Unnamed-code calculations at the HSE06 level gave the mean nearest-neighbour distance, band gap and formation energy of the 15 crystals that contain zinc listed here. The mean atomic mass is not a calculated result but follows from the formula. Whether every crystal listed can be made is not settled by these calculations. Some are known only on paper.

\begin{tabular}{lrrrrr}
\hline
crystal & structure & mean atomic mass (u) & mean nearest-neighbour distance (Å) & band gap (eV) & formation energy (eV/atom) \\
\hline
Mg3ZnC4N8 & R-3m & 19 & 1.4643 & 3.9 & -0.49 \\
ZrZnN2 & P3m1 & 46 & 2.0396 & 3.2 & -1.02 \\
MgZn3Se4 & Cc & 67 & 2.4783 & 2.6 & -1.00 \\
ZnSe & R3m & 72 & 2.4682 & 2.4 & -0.87 \\
ScZnAsSe & R3m & 66 & 2.5077 & 2.3 & -0.96 \\
Zn3Si2GeP6 & C2 & 43 & 2.3005 & 1.4 & -0.31 \\
ZnInAsTe & R3m & 96 & 2.5540 & 0.9 & -0.48 \\
ZnCd5Se6 & C2 & 92 & 2.6245 & 0.9 & -0.65 \\
ZnCu2GeTe3Se & P1 & 91 & 2.4979 & 0.8 & -0.35 \\
HfZn3Al3 & R-3m & 65 & 2.7976 & 0.0 & -0.17 \\
LaZnSi & P6\_3/mmc & 77 & 2.7182 & 0.0 & -0.72 \\
BaZn2Ni & R3m & 82 & 2.6584 & 0.0 & -0.18 \\
ScZnAu6 & P4/mmm & 162 & 2.8819 & 0.0 & -0.33 \\
V2Zn5Al & C222 & 57 & 2.7008 & 0.0 & -0.11 \\
BaZnSi & P6\_3/mmc & 77 & 2.8659 & 0.0 & -0.42 \\
\hline
\end{tabular}

ScZnAu6 has the largest mean nearest-neighbour distance in the table (2.8819 Å), and Mg3ZnC4N8 has the smallest (1.4643 Å). Band gap and mean nearest-neighbour distance mostly move in opposite directions here. One exception: MgZn3Se4 has a larger band gap than Zn3Si2GeP6 (2.6 eV against 1.4 eV), while its mean nearest-neighbour distance is larger (2.4783 Å against 2.3005 Å).